### Table of density and volume per atom for crystals of space group Cm

This table holds calculated density and volume per atom for 15 crystals of space group Cm. The method is GFN1-xTB, and the program is tblite. The mean atomic mass is not a calculated result. It follows from the formula.

```
crystal,mean atomic mass (u),density (g/cm³),volume per atom (Å³)
Al4GaInP6,39.86,3.0,22.310
Al4GaSbP4,42.33,3.2,22.172
AlGaAsP,50.65,3.8,22.208
Al4Ga3As5P2,53.83,4.0,22.302
SiGeC,37.58,4.1,15.231
AlGa7As6P2,64.16,4.6,23.326
Al3InAs3N,54.32,4.6,19.510
Ga4As3P,66.83,4.7,23.605
Ga2In3As2P3,72.67,4.8,24.987
GaInAsP,72.61,4.9,24.371
AlGa6SbAs6,72.62,5.0,24.348
Ga3InO6,42.00,5.9,11.854
In4AsN3,72.03,6.2,19.375
W2Mo2Se7S,95.37,8.3,19.052
W4Se7S,110.02,9.8,18.591
```

Crystals with a higher density mostly have a higher mean atomic mass too. Compare Ga3InO6 and AlGa7As6P2. The density of Ga3InO6 is higher, 5.9 g/cm³ against 4.6 g/cm³, but its mean atomic mass is lower: 42.00 u against 64.16 u. Compared with Ga3InO6, AlGa7As6P2 has heavier atoms and still the lower density. That follows from the room its atoms take up, 23.326 Å³ against 11.854 Å³, since density is mean atomic mass divided by volume per atom. Split the table: 10 crystals contain gallium. Their mean density is 4.4 g/cm³, against 6.6 g/cm³ for the rest. A calculation of this kind does not settle whether each crystal can be made. Several may exist only on paper.